Maximum gap near the Fermi level, change in volume per atom and distance to the site's neighbours of point defects in crystals that contain aluminium

Here we have calculated the maximum gap near the Fermi level, change in volume per atom and distance to the site's neighbours for 12 point defects in crystals that contain aluminium, using PBEsol as the method and GPAW as the program, and collected the results in a table.

<table>
<tr><th>crystal</th><th>crystal structure</th><th>defect</th><th>max. gap near the Fermi level (eV)</th><th>change in volume (%)</th><th>mean distance to neighbours (Å)</th></tr>
<tr><td>AlBiO3</td><td>R3c</td><td>Pb-doped, cell of 40 atoms</td><td>1.341</td><td>5.2</td><td>2.245</td></tr>
<tr><td>LaYAl2O6</td><td>R32</td><td>Sn-doped, cell of 40 atoms</td><td>3.248</td><td>4.2</td><td>2.132</td></tr>
<tr><td>Ga3AlAs4</td><td>P-4m2</td><td>16.7% Sn, +1% biaxial strain in the (001) plane</td><td>0.399</td><td>2.7</td><td>2.645</td></tr>
<tr><td>LiAlS2</td><td>P3m1</td><td>Sn-doped, cell of 36 atoms</td><td>0.874</td><td>2.5</td><td>2.614</td></tr>
<tr><td>Al2B3N5</td><td>R3m</td><td>Si-doped, cell of 40 atoms</td><td>2.607</td><td>1.9</td><td>1.766</td></tr>
<tr><td>AlInAs2</td><td>R3m</td><td>Se-doped, cell of 32 atoms</td><td>0.268</td><td>0.9</td><td>2.656</td></tr>
<tr><td>AlN</td><td>wurtzite</td><td>5.56% Zn</td><td>3.688</td><td>0.8</td><td>2.001</td></tr>
<tr><td>GaAlAs2</td><td>Cm</td><td>Ge-doped, −0.8% biaxial strain in the (100) plane, cell of 32 atoms</td><td>0.654</td><td>0.5</td><td>2.445</td></tr>
<tr><td>AlInP2</td><td>R3m</td><td>S-doped, cell of 28 atoms</td><td>1.160</td><td>0.1</td><td>2.527</td></tr>
<tr><td>Al4GaAs5</td><td>Imm2</td><td>Si-doped, cell of 30 atoms</td><td>1.104</td><td>0.1</td><td>2.422</td></tr>
<tr><td>AlGaAg2Se4</td><td>I-4</td><td>Zn-doped, cell of 32 atoms</td><td>0.570</td><td>-0.2</td><td>2.425</td></tr>
<tr><td>AlGa3Sb2As2</td><td>P-4m2</td><td>16.7% Zn</td><td>0.360</td><td>-0.8</td><td>2.462</td></tr>
</table>

If we sort the table by maximum gap near the Fermi level, AlN with 5.56% Zn comes out on top with 3.688 eV, and Se-doped AlInAs2 sits at the bottom with 0.268 eV. There is a clear inverse trend between the maximum gap near the Fermi level and the distance to the site's neighbours. On the whole, the crystals with a larger maximum gap near the Fermi level show a smaller distance to the site's neighbours. Not every pair follows the trend, however. S-doped AlInP2 has a larger maximum gap near the Fermi level than Zn-doped AlGaAg2Se4, with 1.160 eV compared with 0.570 eV, but its distance to the site's neighbours of 2.527 Å is larger than the 2.425 Å of Zn-doped AlGaAg2Se4.